The table below lists volume per atom and net spin moment per atom for 7 crystals that contain chromium. All values were calculated with PBE+U in VASP 6.6.1.

```
crystal,structure,volume per atom (Å³),net moment per atom (μB)
YCr2AgO6,Pmn2_1,11.18,0.400
CaTi2CrO7,P2_1/m,12.01,0.182
CrFeO3,R-3,10.36,0.400
Sr3CrCuO6,C2/c,14.05,0.000
ZnCrCuF6,P-31c,12.19,0.333
Li3CrNi4O8,C2/m,9.00,0.562
CrTl2O3,Cmcm,20.49,0.333
```

Li3CrNi4O8 comes out with the largest net spin moment per atom, 0.562 μB. At the other end is Sr3CrCuO6, with 0.000 μB. Crystals with a larger volume per atom mostly have a smaller net spin moment per atom. It is a tendency, not a strict rule. Compare CrTl2O3 with CaTi2CrO7. CrTl2O3 has the larger volume per atom of the two, 20.49 Å³ against 12.01 Å³. Its net spin moment per atom is still larger, 0.333 μB against 0.182 μB. One limit applies to the whole list. The calculations do not show whether the crystals can be made, and some are only on paper.